# Outward shift of the neighbours and maximum shift of a host atom in oxygen vacancies in crystals that contain oxygen

I calculated the outward shift of the neighbours and maximum shift of a host atom of 9 oxygen vacancies in crystals that contain oxygen with MACE-MPA-0 in MACE 0.3.16, and the table below lists the results.

| crystal | crystal structure | defect | mean outward shift of neighbours (Å) | max. shift of a host atom (Å) |
|---|---|---|---|---|
| ZrO2 | P4_2/mnm | O vacancy, cell of 23 atoms | 0.12 | 0.15 |
| Ru3WO8 | P2/m | O vacancy (site 2 of 4), cell of 23 atoms | -0.01 | 0.07 |
| Mg2ZnO3 | C2/m | O vacancy (next to 3 Mg and 3 Zn), −1% biaxial strain in the (11-20) plane, cell of 23 atoms | -0.06 | 0.16 |
| HfGeO4 | Cmmm | O vacancy (next to 1 Ge and 2 Hf), cell of 23 atoms | -0.08 | 0.53 |
| MgCO3 | R-3c | O vacancy, cell of 29 atoms | -0.08 | 0.11 |
| Li4SiO4 | P-1 | O vacancy (site 3 of 4), cell of 53 atoms | -0.12 | 0.27 |
| MgZnO2 | Pmc2_1 | O vacancy (site 1 of 2), cell of 31 atoms | -0.16 | 0.33 |
| Li2SiO3 | Cmc2_1 | O vacancy (2-fold site), cell of 35 atoms | -0.23 | 0.30 |
| CsClO4 | F-43m | O vacancy, cell of 23 atoms | -0.77 | 0.77 |

Crystals with a larger outward shift of the neighbours mostly have a smaller maximum shift of a host atom, though not without exceptions. Compare the O vacancy in HfGeO4 with the O vacancy in Li2SiO3: the first has the larger outward shift of the neighbours (-0.08 Å against -0.23 Å) and still the larger maximum shift of a host atom (0.53 Å against 0.30 Å). The largest outward shift of the neighbours here belongs to the O vacancy in ZrO2, at 0.12 Å. At the other end is the O vacancy in CsClO4, with -0.77 Å.